The following table gives change in volume per atom and distance to the site's neighbours for 16 phosphorus-doped crystals, as calculated by VASP at the PBE+D3(BJ) level.

| crystal | crystal structure | defect | change in volume (%) | mean distance to neighbours (Å) |
|---|---|---|---|---|
| Ga2TeSe | P-6m2 | P-doped, cell of 32 atoms | -2.7 | 2.328 |
| Sb2Te3 | R-3m | P-doped, cell of 35 atoms | -2.3 | 2.892 |
| ZrHfSe2S2 | P3m1 | P-doped, cell of 24 atoms | -2.1 | 2.569 |
| TiSnS4 | P-3m1 | P-doped, cell of 24 atoms | -2.0 | 2.469 |
| Te | P3_221 | P-doped, cell of 27 atoms | -2.0 | 2.619 |
| TeSe | P3_221 | P-doped, +1.6% biaxial strain in the (0001) plane, cell of 24 atoms | -1.8 | 2.570 |
| Hf4TeSe6S | Pm | P-doped, cell of 24 atoms | -1.7 | 2.537 |
| HfSnS4 | P-3m1 | P-doped, cell of 24 atoms | -1.7 | 2.573 |
| Sb2TeSe2 | R3m | P-doped, +3% biaxial strain in the (0001) plane, cell of 35 atoms | -1.6 | 2.650 |
| BiSb3Te3Se3 | Cm | P-doped, cell of 30 atoms | -1.6 | 2.897 |
| BiTe | P-3m1 | P-doped, cell of 36 atoms | -1.4 | 2.761 |
| W3MoSe5S3 | P3m1 | P-doped, cell of 36 atoms | -0.9 | 2.405 |
| PdTeSe | P3m1 | P-doped, cell of 36 atoms | -0.9 | 2.472 |
| W3MoS8 | Pmm2 | P-doped, cell of 24 atoms | -0.9 | 2.417 |
| NbW2MoSe8 | P3m1 | P-doped, cell of 36 atoms | -0.8 | 2.420 |
| Sb2Te2Se | R-3m | P-doped, −0.8% biaxial strain in the (0001) plane, cell of 35 atoms | -0.7 | 2.849 |

No clear dependence of change in volume per atom on distance to the site's neighbours is apparent in these data. Change in volume per atom: maximum -0.7 % for P-doped Sb2Te2Se, minimum -2.7 % for P-doped Ga2TeSe. Crystals that contain molybdenum (3 entries) have a mean change in volume per atom of -0.9 %, the others one of -1.7 %. P-doped TiSnS4 and P-doped PdTeSe have nearly the same distance to the site's neighbours (2.469 Å and 2.472 Å) but clearly different change in volume per atom (-2.0 % and -0.9 %).